Calculation of minimum optical phonon frequency and elastic constant C12 for crystals of space group I4/mmm

The table lists the minimum optical phonon frequency and elastic constant C12 of 11 crystals of space group I4/mmm, as calculated at the PET-MAD-S 1.6 level with UPET.

| crystal | min. optical phonon at Γ (cm⁻¹) | C12 (GPa) |
|---|---|---|
| Li4AgI5 | 30 | 14 |
| MgPb2TeSe2 | 27 | 44 |
| InCuSn | -60 | 48 |
| InAu3Sb2 | 15 | 86 |
| Cd2PbF6 | 60 | 89 |
| TaPd8 | 107 | 90 |
| In2TeS2 | 44 | 98 |
| HfAgGe | 67 | 135 |
| TaW6 | 73 | 141 |
| Zr2Ta3C5 | 77 | 200 |
| Hf4TaN5 | 51 | 232 |

Crystals with a higher minimum optical phonon frequency tend to have a higher elastic constant C12 as well. A departure from this tendency is seen for TaPd8 and Hf4TaN5. Although the minimum optical phonon frequency of TaPd8 (107 cm⁻¹) is higher than that of Hf4TaN5 (51 cm⁻¹), its elastic constant C12 is lower, at 90 GPa against 232 GPa. Of all entries, Hf4TaN5 has the highest elastic constant C12 and Li4AgI5 the lowest, with 232 GPa and 14 GPa respectively. By convention, imaginary frequencies are listed in the table with a negative sign, and a structure for which they appear is not stable in this form.